**Minimum direct gaps of crystals that contain hafnium**

This table covers 8 crystals that contain hafnium. It gives their minimum direct gaps, calculated with r2SCAN. The program was VASP. The geometries come from an earlier relaxation with PBE. The mass column needs no calculation. The formula fixes it.

```
crystal	structure	minimum direct gap (eV)	mean atomic mass (u)
HfSn3S8	R-3m	1.102	66
Hf5SiN8	I-4	2.198	74
Mg2HfSnO6	I4/m	2.825	44
ZrHf2TiO8	C2/m	2.877	52
SrHf2PbO6	Pmm2	3.812	75
SrZrHfPbO6	I-4	3.880	66
Ba2SrHf3O9	P-3m1	4.360	69
MgHf2O5	Cmcm	5.425	58
```

The minimum direct gap is largest for MgHf2O5, 5.425 eV, and smallest for HfSn3S8, 1.102 eV. No consistent relation between the minimum direct gap and the mean atomic mass appears in this set.